**Calculated electron affinity, band gap and ionisation energy for films that contain phosphorus**

I ran SCAN calculations in VASP for 15 films that contain phosphorus, and the table collects their electron affinity, band gap and ionisation energy. Before these calculations, the structures had been relaxed with PBE.

| crystal | crystal structure | film | electron affinity (eV) | band gap (eV) | ionisation energy (eV) |
|---|---|---|---|---|---|
| Al4GaP5(11-20) | R3m | 5.8 Å | 5.1 | 0.67 | 5.80 |
| BP(110) | zinc blende | 9.6 Å | 5.1 | 0.79 | 5.85 |
| AlGa2As2P(010) | Imm2 | 6.0 Å | 4.9 | 0.50 | 5.39 |
| In2PN(11-20) | P3m1 | 9.7 Å | 4.8 | 0.44 | 5.27 |
| Al2In3As4P(11-20) | R3m | 6.3 Å | 4.7 | 0.70 | 5.37 |
| GaPSe4(100) | I-4 | 12.0 Å | 4.5 | 1.60 | 6.13 |
| InP(10-10) | wurtzite | 14.6 Å | 4.2 | 1.13 | 5.38 |
| Mg2PBr(11-20) | R3m | 8.5 Å | 3.9 | 1.56 | 5.43 |
| Al2PN(11-20) | P3m1 | 8.7 Å | 3.8 | 1.50 | 5.29 |
| AlGa2P2N(010) | – | 7 Å, P at the surface | 3.8 | 2.03 | 5.79 |
| Al2AsP(11-20) | R3m | 4.0 Å | 3.7 | 2.40 | 6.10 |
| AlGaPN(11-20) | P3m1 | 7.0 Å | 3.7 | 1.81 | 5.47 |
| Al2Ga3As3P2(11-20) | R3m | 4.0 Å | 3.7 | 2.05 | 5.71 |
| AlGa2SbPN(010) | – | 7 Å, Sb at the surface | 3.6 | 1.69 | 5.31 |
| GaInAsP(11-20) | R3m | 4.1 Å | 3.6 | 1.92 | 5.54 |

The largest band gap in the table belongs to Al2AsP(11-20) (2.40 eV), the smallest to In2PN(11-20) (0.44 eV). On the whole, band gap falls as electron affinity rises in this table, with some exceptions. One exception is AlGa2P2N(010): its electron affinity is larger than that of AlGa2SbPN(010) (3.8 eV against 3.6 eV), yet its band gap is larger (2.03 eV against 1.69 eV).